**Calculated mean nearest-neighbour distance, refractive index and formation energy of crystals of space group R3m that contain oxygen**

Values of mean nearest-neighbour distance, refractive index and formation energy are given for 15 crystals of space group R3m that contain oxygen. They were obtained from PBE calculations run in VASP.

```
crystal     mean nearest-neighbour distance (Å)  long-wavelength refractive index  formation energy (eV/atom)
CsRbCl2O6                                  1.84                              1.52                      −0.756
Li2ZrAlBO6                                 1.73                              1.81                      −2.491
MgAlGaO4                                   1.95                              1.88                      −2.375
MgZnO2                                     1.99                              1.96                      −2.040
MgGaInO4                                   2.01                              2.01                      −2.011
LiNbO3                                     1.90                              2.18                      −2.540
KLiTa2O6                                   2.02                              2.20                      −2.653
RbTaO3                                     2.12                              2.27                      −2.580
NaCu3SO                                    1.96                              2.28                      −0.521
CaTiO3                                     1.99                              2.37                      −3.113
ZrHfPb2O6                                  2.13                              2.41                      −2.547
BaCdSO                                     2.60                              2.44                      −1.442
ZrTiPb2O6                                  2.07                              2.59                      −2.406
Tl3SbO3                                    2.23                              2.59                      −0.837
BaPbSO                                     2.77                              2.64                      −1.488
```

No crystal in the table exceeds BaPbSO in refractive index (2.64), and none falls below CsRbCl2O6 (1.52). The table shows a broad positive relation between refractive index and mean nearest-neighbour distance: a higher refractive index usually accompanies a larger mean nearest-neighbour distance. An exception is NaCu3SO: its refractive index is higher than that of MgGaInO4 (2.28 against 2.01), yet its mean nearest-neighbour distance is smaller (1.96 Å against 2.01 Å). A further exception is CaTiO3. Its refractive index of 2.37 is higher than the 2.20 of KLiTa2O6, yet its mean nearest-neighbour distance of 1.99 Å is smaller than the 2.02 Å of KLiTa2O6. ZrHfPb2O6 (refractive index 2.41) and BaCdSO (refractive index 2.44) are nearly equal in refractive index but not in mean nearest-neighbour distance, which is 2.13 Å for ZrHfPb2O6 and 2.60 Å for BaCdSO.